**Calculated mean nearest-neighbour distance and maximum zone-centre phonon frequency without LO shift for crystals of space group Pa-3**

Each of the 14 crystals of space group Pa-3 in the table has its mean nearest-neighbour distance and maximum zone-centre phonon frequency without LO shift listed, as calculated with r2SCAN in the unnamed plane-wave code.

| crystal | mean nearest-neighbour distance (Å) | max. phonon at Γ, no LO shift (cm⁻¹) |
|---|---|---|
| MgH2 | 1.96 | 1334.3 |
| MgO2 | 1.68 | 909.0 |
| CdO2 | 1.76 | 873.0 |
| SiO2 | 1.82 | 832.4 |
| HgO2 | 1.77 | 808.8 |
| InN | 2.13 | 567.0 |
| RuS2 | 2.24 | 430.2 |
| InP | 2.53 | 328.8 |
| RuSe2 | 2.48 | 276.2 |
| GaAs | 2.41 | 253.5 |
| RuTe2 | 2.67 | 229.3 |
| PtSb2 | 2.70 | 200.4 |
| AuSb2 | 2.80 | 161.1 |
| PdTe2 | 2.76 | 147.5 |

- The mean nearest-neighbour distance ranges from 1.68 Å for MgO2 up to 2.80 Å for AuSb2.
- There is a tendency for the mean nearest-neighbour distance to be smaller in crystals whose maximum zone-centre phonon frequency without LO shift is higher.
- MgH2 and CdO2 go against this. The maximum zone-centre phonon frequency without LO shift is 1334.3 cm⁻¹ for MgH2 and 873.0 cm⁻¹ for CdO2, while the mean nearest-neighbour distance is 1.96 Å for MgH2 and 1.76 Å for CdO2, so MgH2 has the larger mean nearest-neighbour distance despite its higher maximum zone-centre phonon frequency without LO shift.
- We find a further exception in InP and GaAs. Here InP has the higher maximum zone-centre phonon frequency without LO shift, 328.8 cm⁻¹ versus 253.5 cm⁻¹, while its mean nearest-neighbour distance of 2.53 Å is larger than the value of 2.41 Å for GaAs.
- Replacing one element by its heavier group neighbours, as in RuS2 2.24 Å, RuSe2 2.48 Å, RuTe2 2.67 Å, increases the mean nearest-neighbour distance each time.